Calculated density of states near the Fermi level, net spin moment per atom and Fermi velocity for crystals that contain iron

This table covers 11 crystals that contain iron. Listed are density of states near the Fermi level, net spin moment per atom and Fermi velocity, calculated at the AM05 level with SIESTA. Crystal structures were relaxed beforehand with PBE.

| crystal | DOS within 0.2 eV of the Fermi level (states/eV per atom) | net moment per atom (μB) | mean Fermi velocity (×10⁵ m/s) |
|---|---|---|---|
| FeNi2 (I4/mmm) | 0.876 | 1.280 | 3.468 |
| Fe2CoNi (P2/m) | 1.013 | 1.924 | 2.525 |
| FeCoNi2 (I-4m2) | 1.097 | 1.385 | 2.465 |
| FeCoPd (I4mm) | 0.883 | 1.629 | 2.815 |
| FePd (P4/mmm) | 0.722 | 1.663 | 4.500 |
| Fe2CoNi (P4/mmm) | 1.230 | 2.001 | 2.367 |
| FePd (R-3m) | 0.953 | 1.625 | 3.613 |
| FeCoPt2 (I-4m2) | 0.943 | 1.362 | 2.779 |
| FeCoPd2 (I-4m2) | 1.115 | 1.358 | 2.543 |
| MnFe2Ge (Heusler) | 1.052 | 0.764 | 1.397 |
| Fe2NiRu (P4/mmm) | 1.752 | 1.683 | 1.779 |

Fe2CoNi (P4/mmm) has the largest net spin moment per atom, 2.001 μB, and MnFe2Ge the smallest, 0.764 μB. Density of states near the Fermi level does not follow net spin moment per atom in any clear way across this table. Net spin moment per atom shows no steady trend down the group: FeCoNi2 1.385 μB, FeCoPd2 1.358 μB, FeCoPt2 1.362 μB.